The table lists the mean nearest-neighbour distance and band gap of 8 films that contain tellurium, calculated with PBE in CP2K 2026.2.

| crystal | crystal structure | film | mean nearest-neighbour distance (Å) | band gap (eV) |
|---|---|---|---|---|
| Pd3Te4Se2(10-10) | – | 10 Å, Se at the surface | 2.640 | 0.00 |
| NiTe(10-10) | – | 10 Å, Te at the surface | 2.589 | 0.00 |
| Te5S2(0001) | – | 14 Å, S at the surface | 2.600 | 0.00 |
| Y2Te2O(11-20) | P-6m2 | 4.0 Å | 2.607 | 0.74 |
| PtTeSe(11-20) | P3m1 | 7.8 Å | 2.549 | 0.00 |
| Ni3Te2Se(10-10) | – | 10 Å, Se at the surface | 2.556 | 0.00 |
| SrTe(110) | rock salt | 4.7 Å | 3.160 | 2.07 |
| Pt3Te4S2(10-10) | – | 10 Å, S at the surface | 2.592 | 0.00 |

SrTe(110) has the largest mean nearest-neighbour distance (3.160 Å), while PtTeSe(11-20) has the smallest mean nearest-neighbour distance (2.549 Å). Where the mean nearest-neighbour distance is larger, the band gap is mostly larger too. Pd3Te4Se2(10-10) and Y2Te2O(11-20) run against this: Pd3Te4Se2(10-10) has the larger mean nearest-neighbour distance (2.640 Å against 2.607 Å), yet its band gap is smaller, 0.00 eV against 0.74 eV.